Data on crystals with the wurtzite structure: minimum optical phonon frequency, lattice parameter a and maximum zone-centre phonon frequency without LO shift

For 11 crystals with the wurtzite structure, the minimum optical phonon frequency, lattice parameter a and maximum zone-centre phonon frequency without LO shift given here were obtained from PET-MAD-S 1.6+D3(BJ) calculations carried out with UPET. Unlike the other columns, the mean atomic mass is derived from the formula rather than calculated.

| crystal | mean atomic mass (u) | min. optical phonon at Γ (cm⁻¹) | a (Å) | max. phonon at Γ, no LO shift (cm⁻¹) |
|---|---|---|---|---|
| AuCl | 116 | -75.3 | 3.43 | 303.38 |
| HgTe | 164 | 20.2 | 4.61 | 143.52 |
| CdTe | 120 | 28.3 | 4.60 | 146.97 |
| InSb | 118 | 33.2 | 4.58 | 179.44 |
| CuCl | 49 | 33.5 | 3.73 | 280.15 |
| CdSe | 96 | 37.4 | 4.31 | 188.93 |
| ZnTe | 96 | 45.1 | 4.28 | 185.62 |
| ZnSe | 72 | 53.5 | 3.98 | 214.61 |
| ZnS | 49 | 67.7 | 3.79 | 340.75 |
| LiCl | 21 | 67.7 | 3.85 | 380.85 |
| GaN | 42 | 141.9 | 3.17 | 690.55 |

The lattice parameter a is largest for HgTe, at 4.61 Å, and smallest for GaN, at 3.17 Å. In general, a larger lattice parameter a goes along with a lower maximum zone-centre phonon frequency without LO shift in this set.

The tendency does not hold for every pair. LiCl has the larger lattice parameter a (3.85 Å against 3.43 Å for AuCl), yet its maximum zone-centre phonon frequency without LO shift of 380.85 cm⁻¹ is higher than that of AuCl, at 303.38 cm⁻¹. Taken separately, the 3 crystals that contain tellurium average 4.50 Å in lattice parameter a, and the rest average 3.85 Å. In the series ZnTe 4.28 Å, CdTe 4.60 Å, HgTe 4.61 Å, each step down the group brings an increase in the lattice parameter a. In the phonon table, negative frequencies stand for imaginary modes, and their presence means that the structure is not stable in the form given here.